# Minimum direct gaps of crystals that contain zirconium

Calculated values of minimum direct gaps are given for 14 crystals that contain zirconium. The calculations used PBE in FLEUR MaX-R8.1. All structures were relaxed with LDA before these calculations. The mean atomic mass is fixed by the formula and does not depend on the calculations.

```
crystal	structure	minimum direct gap (eV)	mean atomic mass (u)
ZrHfO4	Pmmn	4.3	56
ZrO2	I4_1/amd	4.2	41
BaZr2PbO6	Pmm2	3.7	62
Ba2ZrHfO6	Fm-3m	3.5	64
CaZr2PbO6	Pmm2	3.4	53
BaSrZr2O6	Fm-3m	3.4	50
ZrSnPb2O6	R3m	3.1	72
ZrSnPb2O6	P4mm	2.7	72
ZrHf2TiO8	P-4m2	2.5	52
ZrSnPb2O6	P4/mmm	2.5	72
Ba2ZrTiO6	Fm-3m	2.5	51
Ba2ZrPbO6	P4/mmm	2.0	67
ZrTiSn2S2O4	I4mm	1.2	50
ZrC	zinc blende	0.5	52
```

No clear link between the minimum direct gap and the mean atomic mass appears in these data.